Data: density of states near the Fermi level and mean nearest-neighbour distance of crystals that contain nitrogen

Below are density of states near the Fermi level and mean nearest-neighbour distance for 20 crystals that contain nitrogen. The values were computed with PBE, using CP2K.

<table>
<tr><th>crystal</th><th>structure</th><th>DOS within 0.2 eV of the Fermi level (states/eV per atom)</th><th>mean nearest-neighbour distance (Å)</th></tr>
<tr><td>Mn3NiN</td><td>Pm-3m</td><td>1.27</td><td>2.002</td></tr>
<tr><td>Zr3N2</td><td>R3m</td><td>0.74</td><td>2.278</td></tr>
<tr><td>Ir2N</td><td>antifluorite</td><td>0.65</td><td>2.323</td></tr>
<tr><td>W2N</td><td>rutile</td><td>0.62</td><td>2.022</td></tr>
<tr><td>HfNb2VN4</td><td>P2/m</td><td>0.57</td><td>2.168</td></tr>
<tr><td>Mo3N2</td><td>R3m</td><td>0.55</td><td>2.165</td></tr>
<tr><td>Nb2PNO</td><td>P2/m</td><td>0.53</td><td>2.183</td></tr>
<tr><td>VMoN2</td><td>Pmm2</td><td>0.50</td><td>2.117</td></tr>
<tr><td>Hf3TiN2</td><td>Amm2</td><td>0.45</td><td>2.173</td></tr>
<tr><td>Hf2N</td><td>rutile</td><td>0.43</td><td>2.230</td></tr>
<tr><td>HfNb4C2N3</td><td>R-3m</td><td>0.41</td><td>2.227</td></tr>
<tr><td>Ti2Mo2CN3</td><td>Imm2</td><td>0.38</td><td>2.141</td></tr>
<tr><td>Hf2TiN3</td><td>P-3m1</td><td>0.34</td><td>2.212</td></tr>
<tr><td>Zr2NbCN2</td><td>P3m1</td><td>0.32</td><td>2.259</td></tr>
<tr><td>Hf3VCN3</td><td>Amm2</td><td>0.31</td><td>2.207</td></tr>
<tr><td>AlW2N3</td><td>Immm</td><td>0.26</td><td>2.038</td></tr>
<tr><td>SrTiN2</td><td>P-6m2</td><td>0.20</td><td>2.302</td></tr>
<tr><td>TiSnN2</td><td>R-3m</td><td>0.18</td><td>2.245</td></tr>
<tr><td>Al2Ga2AsN3</td><td>Cm</td><td>0.09</td><td>1.995</td></tr>
<tr><td>Ga4As2PN</td><td>R3m</td><td>0.08</td><td>2.275</td></tr>
</table>

In this table, density of states near the Fermi level does not follow mean nearest-neighbour distance in any clear way. The mean nearest-neighbour distance of Ir2N, 2.323 Å, is the largest in the table. That of Al2Ga2AsN3, 1.995 Å, is the smallest. Similar mean nearest-neighbour distance, different density of states near the Fermi level: Mn3NiN (2.002 Å, 1.27 states/eV per atom) and Al2Ga2AsN3 (1.995 Å, 0.09 states/eV per atom). Calculations of this kind do not determine which crystals can be made. Some of those listed exist only on paper.